Formation energy and Debye temperature of crystals of space group Fmm2

For 7 crystals of space group Fmm2, the formation energy and Debye temperature were calculated with UPET 0.3.1 at the PET-MAD-S 1.6 level and are given in the table.

```
crystal      formation energy (eV/atom)  elastic Debye temperature (K)
Ga3InSb2As2                     −0.2959                            262
ZnCd3Te2Se2                     −0.6696                            187
V3GeTe5Se                       −0.2189                            313
Zn3CdTe2Se2                     −0.6925                            224
Si9GeSn2                         0.1928                            382
GaIn3Sb2P2                      −0.2562                            248
W4Mo3                           −0.0024                            360
```

The formation energy is highest for Si9GeSn2 (0.1928 eV/atom) and lowest for Zn3CdTe2Se2 (−0.6925 eV/atom). For most crystals in the table, a higher Debye temperature corresponds to a higher formation energy. One exception is Ga3InSb2As2. Its Debye temperature is higher than that of GaIn3Sb2P2 (262 K against 248 K), but its formation energy, −0.2959 eV/atom, is lower than that of GaIn3Sb2P2, −0.2562 eV/atom. The mean formation energy is −0.5270 eV/atom for the 3 crystals that contain selenium and −0.0904 eV/atom for all other crystals in the table.